All 9 sulfur-doped crystals in the table were run through VASP with PBEsol to obtain their substitution energy, maximum gap near the Fermi level and change in volume per atom.

```
crystal,crystal structure,defect,substitution energy (eV),max. gap near the Fermi level (eV),change in volume (%)
Cd4TeSe3,Cm,"S-doped, cell of 32 atoms",0.0,0.3,-0.8
Sc3Al2N5,R-3m,"S-doped, cell of 40 atoms",2.0,0.4,2.8
Ga2AsP,P-4m2,"S-doped, cell of 32 atoms",0.5,0.8,1.0
Sc2InN3,Immm,"S-doped, +2.4% biaxial strain in the (001) plane, cell of 30 atoms",1.0,1.2,1.9
Ca3AsCl3,Pm-3m,"S-doped, cell of 28 atoms",2.1,1.8,-0.1
TiSi5N8,Pm,"S-doped, cell of 28 atoms",3.3,2.1,3.7
Sr3V2O8,R-3m,"S-doped, cell of 52 atoms",3.2,3.0,2.7
K2NaCl3,P-3m1,"S-doped, cell of 24 atoms",3.6,3.8,0.6
YClO,P4/nmm,"S-doped, −1.5% biaxial strain in the (001) plane, cell of 24 atoms",2.9,3.8,0.6
```

Among the 3 crystals that contain chlorine, the mean maximum gap near the Fermi level comes to 3.1 eV, while the others have a mean of 1.3 eV. There is a general tendency for a larger maximum gap near the Fermi level to come with a higher substitution energy. Not every pair follows the tendency. The maximum gap near the Fermi level of S-doped YClO is larger than that of S-doped TiSi5N8 (3.8 eV versus 2.1 eV), while its substitution energy of 2.9 eV is lower than the 3.3 eV of S-doped TiSi5N8. Defect energies are for neutral defects, with atoms exchanged with the pure elements.